For 7 crystals that contain tin we compute the elastic constant C11, shear modulus and density with MACE-MPA-0, using MACE 0.3.16, and collect the results in the table below. The mean atomic mass does not come from the calculations. It follows directly from the formula.

```
crystal,structure,C11 (GPa),shear modulus (GPa),mean atomic mass (u),density (g/cm³)
Co4Ag5Sn3,P3m1,164.3,18.2,94,9.52
CuSnO2,P4/nmm,136.0,20.4,54,5.40
Sn2SeO3,R-3m,120.1,36.2,61,5.72
Be2GeSnBi4,I-4,55.2,12.6,131,7.33
Zr6AlSnC2,Fm-3m,213.0,65.3,72,6.37
Ba3Nb2SnO9,P-3m1,166.4,38.0,57,5.86
HfSnO3,cubic perovskite,312.6,71.3,69,8.07
```

The table shows a general tendency for the shear modulus to rise as the elastic constant C11 rises. Co4Ag5Sn3 and Sn2SeO3 depart from the trend. With an elastic constant C11 of 164.3 GPa, Co4Ag5Sn3 exceeds Sn2SeO3 (120.1 GPa), yet the shear modulus of Co4Ag5Sn3, 18.2 GPa, is lower than that of Sn2SeO3, 36.2 GPa. Among these crystals, HfSnO3 has the highest shear modulus, 71.3 GPa, and Be2GeSnBi4 the lowest, 12.6 GPa.